The table lists 11 crystals that contain lead with their minimum direct gap, formation energy and volume per atom. We calculated these values with AM05, using SIESTA 5.4.2. The mean atomic mass follows from the composition. It is not an output of the calculations.

| crystal | minimum direct gap (eV) | formation energy (eV/atom) | volume per atom (Å³) | mean atomic mass (u) |
|---|---|---|---|---|
| MgHfTiPbO6 (F-43m) | 1.9 | -2.54 | 12.623 | 55.4 |
| Rb2CdPbF6 (P4/mmm) | 3.6 | -2.47 | 20.319 | 60.5 |
| PbTiO3 (R3m) | 2.3 | -2.39 | 12.380 | 60.6 |
| TiSnPb2O6 (Fm-3m) | 2.5 | -1.83 | 13.014 | 67.7 |
| Pb4IBr7 (Cm) | 2.7 | -0.98 | 38.517 | 126.3 |
| Pb2SeS (Pmm2) | 0.3 | -0.61 | 27.808 | 131.4 |
| Cd3PbS4 (Amm2) | 1.7 | -0.50 | 27.578 | 84.1 |
| Cd3PbSe4 (Amm2) | 1.2 | -0.48 | 31.374 | 107.5 |
| Cu2PbS2 (I4/mmm) | 0.2 | -0.25 | 17.506 | 79.7 |
| ZnPb3Te3Se (R3m) | 1.0 | -0.24 | 38.583 | 143.6 |
| ZnPbTe2 (P6_3mc) | 0.9 | -0.18 | 36.922 | 131.9 |

The minimum direct gap spans from 0.2 eV for Cu2PbS2 to 3.6 eV for Rb2CdPbF6. A higher formation energy usually goes with a smaller minimum direct gap in this set. An exception appears for Pb4IBr7 and MgHfTiPbO6. Their formation energies are -0.98 eV/atom and -2.54 eV/atom, so the formation energy of Pb4IBr7 is higher. Their minimum direct gaps are 2.7 eV and 1.9 eV, so the minimum direct gap of Pb4IBr7 is larger. The comparison of Cd3PbSe4 with Pb2SeS gives another counterexample. For Cd3PbSe4, the formation energy is -0.48 eV/atom, and for Pb2SeS, it is -0.61 eV/atom. Despite the higher formation energy, Cd3PbSe4 has a minimum direct gap of 1.2 eV, which is larger than the 0.3 eV of Pb2SeS. Averaged over the 3 crystals that contain sulfur, the minimum direct gap is 0.7 eV. The other crystals give a mean of 2.0 eV.

Calculations of this kind do not establish that each crystal can be made. Some of these crystals exist only on paper.